For 13 films with (110) faces, we calculated the ionisation energy, mean nearest-neighbour distance, surface energy and minimum direct gap with PBEsol, using Quantum ESPRESSO. The results are collected in the table below.

| crystal | crystal structure | film | ionisation energy (eV) | mean nearest-neighbour distance (Å) | surface energy (J/m²) | minimum direct gap (eV) |
|---|---|---|---|---|---|---|
| SiGeO4(110) | C222_1 | 5.0 Å | 8.452 | 1.661 | 0.59 | 4.4 |
| Cd2As2O7(110) | C2/m | 10.9 Å | 7.275 | 1.809 | 0.45 | 2.2 |
| TiO2(110) | P4_2/mnm | 6.5 Å | 7.550 | 1.846 | 0.45 | 2.4 |
| HfTiO4(110) | Pmc2_1 | 10.7 Å | 7.413 | 1.873 | 0.51 | 3.2 |
| MgO(110) | rock salt | 6.0 Å | 4.759 | 2.000 | 2.27 | 2.0 |
| BaZnF4(110) | Cmc2_1 | 8.0 Å | 6.180 | 2.075 | 0.51 | 4.5 |
| MgZnO2(110) | P4/mmm | 4.2 Å | 4.628 | 2.109 | 0.85 | 2.7 |
| Sc4AlN5(110) | I4/m | 19.6 Å | 3.518 | 2.119 | 2.17 | 0.5 |
| CdO(110) | zinc blende | 9.0 Å | 5.715 | 2.141 | 0.81 | 0.5 |
| ZnS(110) | zinc blende | 9.5 Å | 6.025 | 2.277 | 0.53 | 2.4 |
| LiAsSe2(110) | C2/m | 10.9 Å | 5.110 | 2.461 | 0.17 | 0.5 |
| SrCaPBr(110) | P4/mmm | 9.2 Å | 3.326 | 2.921 | 0.34 | 0.5 |
| CsKS(110) | half-Heusler | 10.9 Å | 3.195 | 3.189 | 0.19 | 1.9 |

As a rule, the mean nearest-neighbour distance tends to be smaller where the ionisation energy is higher. Compare ZnS(110) and MgO(110): ZnS(110) has a higher ionisation energy, 6.025 eV against 4.759 eV, and still its mean nearest-neighbour distance of 2.277 Å is larger than the 2.000 Å of MgO(110). SiGeO4(110) has the highest ionisation energy in the table, 8.452 eV, and CsKS(110) the lowest, 3.195 eV.